## Electron–phonon coupling constant and mean nearest-neighbour distance for a set of crystals that contain aluminium

The electron–phonon coupling constant and mean nearest-neighbour distance in the following table are calculated values. They were obtained with r2SCAN in the unnamed code for 8 crystals that contain aluminium.

| crystal | structure | electron–phonon coupling λ | mean nearest-neighbour distance (Å) |
|---|---|---|---|
| AlNi5As | P4/mmm | 0.1 | 2.369 |
| AlCo2Si2 | P-3m1 | 0.2 | 2.271 |
| AlNiCu2 | P4/mmm | 0.2 | 2.503 |
| Al3NiAgIr | P4mm | 0.3 | 2.563 |
| Al5Mo | R32 | 0.3 | 2.712 |
| TiAl | Pmma | 0.3 | 2.797 |
| AlPd | CsCl type | 0.4 | 2.643 |
| AlPt7 | Fm-3m | 0.5 | 2.771 |

If you compare the electron–phonon coupling constant and the mean nearest-neighbour distance column, you will see that a larger electron–phonon coupling constant mostly goes with a larger mean nearest-neighbour distance. AlPd and TiAl go against this tendency. The electron–phonon coupling constant is 0.4 for AlPd and 0.3 for TiAl, so it is larger for AlPd, but the mean nearest-neighbour distance of AlPd is smaller: 2.643 Å compared with 2.797 Å.